This table covers 19 crystals that contain nitrogen. For each crystal it gives density and shear modulus, as calculated with PET-OMAD-S in UPET 0.3.1. Some crystals in this set exist only on paper. Calculations of this kind cannot tell which ones can be made.

```
crystal              density (g/cm³)  shear modulus (GPa)
Al3Ga3In2As6N2 (C2)             5.03                38.80
ScN (zinc blende)               3.46                49.05
Zn2SiSnN4 (Pc)                  5.88                77.15
Nb3InN4 (Pm-3m)                 8.46                83.27
Ta2Nb4N3 (C2/m)                10.86               109.66
Ta4Nb2N3 (C2/m)                13.37               117.76
ZrHfTi2N2 (Amm2)                7.96               121.75
Y2Sc4InN7 (Cm)                  5.52               122.54
Nb5C2N3 (R-3m)                  8.18               129.06
YScN2 (C2)                      5.27               132.41
YSc4AlN6 (C2)                   4.66               138.86
Hf3Ti2WN6 (C2/m)               11.85               144.96
ZrNbCN (P4mm)                   7.59               145.30
Zr2HfN3 (P-6m2)                 9.61               147.57
Hf2TiNb2N5 (I4mm)              10.26               148.76
YSc4N5 (Immm)                   4.77               151.21
Sc3AlN4 (Pm-3m)                 4.29               167.24
GaBN2 (P-4m2)                   5.39               168.87
TaNbVN3 (Amm2)                 10.20               205.07
```

No clear link between the shear modulus and the density appears in these data. Averaged over the 3 crystals that contain indium, the shear modulus is 81.54 GPa. Averaged over the others, it is 134.67 GPa. Of the crystals in the table, TaNbVN3 has the highest shear modulus, at 205.07 GPa. The lowest shear modulus belongs to Al3Ga3In2As6N2, at 38.80 GPa.